This table gives calculated elastic constant C12 and lattice parameter a for 11 crystals of space group P3m1 that contain phosphorus. The method is PET-MAD-S 1.6, and the program is UPET 0.3.1.

```
crystal      C12 (GPa)  a (Å)
Al6AsP5           47.1   3.90
AlIn5As2P4        40.6   4.15
Al3In3Sb4P2       34.3   4.34
Al2InPN2          69.9   3.46
GaAlP2            52.7   3.85
Al3Ga3Sb5P        34.1   4.27
In6SbAs3P2        41.4   4.30
Mg2PI             25.3   4.04
Ga2InP3           44.6   3.96
InB2P3            64.7   3.14
Ga3As2P           38.8   3.96
```

Crystals with a larger lattice parameter a mostly have a lower elastic constant C12. In6SbAs3P2 and Mg2PI go against the tendency. With 4.30 Å against 4.04 Å, the lattice parameter a of In6SbAs3P2 is larger, while its elastic constant C12, 41.4 GPa, is higher than that of Mg2PI, 25.3 GPa.